# Table of band gap and ionisation energy for single layers

For 8 single layers, the band gap and ionisation energy were calculated with HSEsol using VASP 6.6.1, and the results are given below. The crystal structures used here had been relaxed beforehand with r2SCAN+D3(BJ).

| crystal | band gap (eV) | ionisation energy (eV) |
|---|---|---|
| BiSbTe2Se | 1.09 | 5.545 |
| HfSnS4 | 1.11 | 7.242 |
| Sb2S3 | 1.16 | 6.223 |
| CdBr2 | 4.47 | 8.093 |
| BiSb5Te9 | 1.01 | 5.355 |
| WS2 | 2.31 | 6.140 |
| PbI2 | 3.22 | 6.994 |
| InSbS | 2.44 | 5.806 |

At the upper end of the range of ionisation energy lies CdBr2 with 8.093 eV. At the lower end lies BiSb5Te9 with 5.355 eV. For most crystals in the table, a higher ionisation energy is accompanied by a larger band gap. One deviation is found for HfSnS4 and InSbS. The ionisation energy is 7.242 eV for HfSnS4 and 5.806 eV for InSbS, while the band gap is 1.11 eV and 2.44 eV, so the band gap of HfSnS4 is smaller despite its higher ionisation energy.